Calculated band gap, density and lattice parameter a for crystals of space group R-3m that contain sulfur

Here are 11 crystals of space group R-3m that contain sulfur with their band gap, density and lattice parameter a. The values come from rVV10 calculations run in VASP 6.6.1.

```
crystal     band gap (eV)  density (g/cm³)  a (Å)
RbYS2                2.23            3.605  4.078
KYS2                 2.25            3.076  4.053
SnS2                 0.98            4.289  3.742
Hg2SeS               0.00            8.936  4.061
GeSb2S4              0.00            4.513  3.555
PbBi2Te2S2           0.27            7.135  4.323
Bi2Sb2S3             0.00            6.292  4.203
Sb2As2S3             0.00            4.762  3.920
ZrS2                 0.87            3.699  3.705
PbS2                 0.00            6.152  4.029
YTlS2                1.45            5.591  4.039
```

Split the table by whether the crystals contain yttrium: the 3 that do average 1.98 eV in band gap, the others 0.27 eV. Broadly, the crystals with a larger band gap are the ones with a lower density, though there are exceptions. A case that breaks the pattern is PbBi2Te2S2. Its band gap is larger than that of GeSb2S4 (0.27 eV vs. 0.00 eV), and still its density is higher, 7.135 g/cm³ against 4.513 g/cm³ for GeSb2S4. The same thing happens with YTlS2 and ZrS2. The band gap of YTlS2 is larger than that of ZrS2 (1.45 eV vs. 0.87 eV), yet its density is higher (5.591 g/cm³ vs. 3.699 g/cm³).